Maximum atomic spin moment, formation energy and volume per atom for crystals of space group C2/m

For this exercise, 15 crystals of space group C2/m were calculated with PBE+U in VASP, and the table gives their maximum atomic spin moment, formation energy and volume per atom. The mean atomic mass is not a result of the calculations. It follows directly from the chemical formula.

```
crystal	mean atomic mass (u)	max. spin moment of an atom (μB)	formation energy (eV/atom)	volume per atom (Å³)
Eu2Zn2P3	75.37	6.7	-0.83	21.6
MnFeIr2O6	59.12	4.6	-1.14	12.1
Mn2NiCu3O6	37.93	3.8	-1.39	11.6
V3NiCu2O8	33.33	1.8	-1.87	10.9
Mn2W2O7	53.60	4.6	-2.07	13.9
Li3Cr3CoO8	24.25	2.9	-2.17	9.6
LaV4Cu3O12	36.27	1.3	-2.20	10.5
LiV3Zn2O8	29.89	1.8	-2.32	10.8
Ti4Mn2Ag3O13	37.86	3.6	-2.38	11.9
Na5Cr2F13	23.30	2.1	-2.85	12.7
RbKFeF5	34.43	4.4	-2.92	16.8
Rb2ZrFe3F12	36.54	3.8	-3.13	18.0
LiGd4CuO7	62.42	6.8	-3.25	13.9
Ba2Mn2NiF10	42.21	4.7	-3.33	14.7
Li2Hf2MnF14	36.41	3.3	-3.46	13.6
```

The largest maximum atomic spin moment in the table is that of LiGd4CuO7, at 6.8 μB. At the other end stands LaV4Cu3O12, with 1.3 μB. Crystals with a larger maximum atomic spin moment mostly have a higher mean atomic mass as well. Not every pair follows this. Although Li3Cr3CoO8 has a larger maximum atomic spin moment than LaV4Cu3O12 (2.9 μB against 1.3 μB), its mean atomic mass is lower (24.25 u against 36.27 u). Likewise, RbKFeF5 and Ti4Mn2Ag3O13 do not follow the tendency. For RbKFeF5 we find a maximum atomic spin moment of 4.4 μB and a mean atomic mass of 34.43 u, for Ti4Mn2Ag3O13 a maximum atomic spin moment of 3.6 μB and a mean atomic mass of 37.86 u. So RbKFeF5 has the larger maximum atomic spin moment, while its mean atomic mass is lower. If we separate the 3 crystals that contain vanadium from the rest, the mean maximum atomic spin moment is 1.6 μB for the first group and 4.3 μB for the second.